We calculated the mean nearest-neighbour distance, Young's modulus and bulk modulus of 12 crystals that contain ruthenium using MACE-MPA-0 as implemented in MACE 0.3.16. The table below collects the values.

```
crystal	mean nearest-neighbour distance (Å)	Young's modulus (GPa)	bulk modulus (GPa)
CoNiRuSi6 (P3m1)	2.3386	94.56	168
Co2NiRuSi8 (Pmm2)	2.3287	110.94	177
Cr2AuRuO4 (C2/m)	2.0331	154.83	164
TiTa2RuPb4O12 (I4/mmm)	2.1303	163.46	169
Ni3RuSi3Ge (R3)	2.3824	178.03	180
Sr3Zr2RuO9 (P4/mmm)	2.2080	201.41	154
TaCo5CuRu (Pmm2)	2.5289	226.23	196
LaDyRu6BC3 (P-6m2)	2.3010	242.74	234
Co3Ru2Mo (P3m1)	2.5397	252.79	235
HfRu2Sn (Heusler)	2.7743	276.37	221
Al6CoRh3Ru2 (Pmmm)	2.5587	309.11	199
CoIrRu2 (P3m1)	2.6015	428.76	310
```

The mean nearest-neighbour distance ranged from 2.0331 Å for Cr2AuRuO4 to 2.7743 Å for HfRu2Sn. Broadly, the crystals with the higher bulk moduli were also those with the larger mean nearest-neighbour distances. Not every pair followed this tendency. LaDyRu6BC3 had the higher bulk modulus (234 GPa against 180 GPa for Ni3RuSi3Ge), yet its mean nearest-neighbour distance was smaller: 2.3010 Å against 2.3824 Å.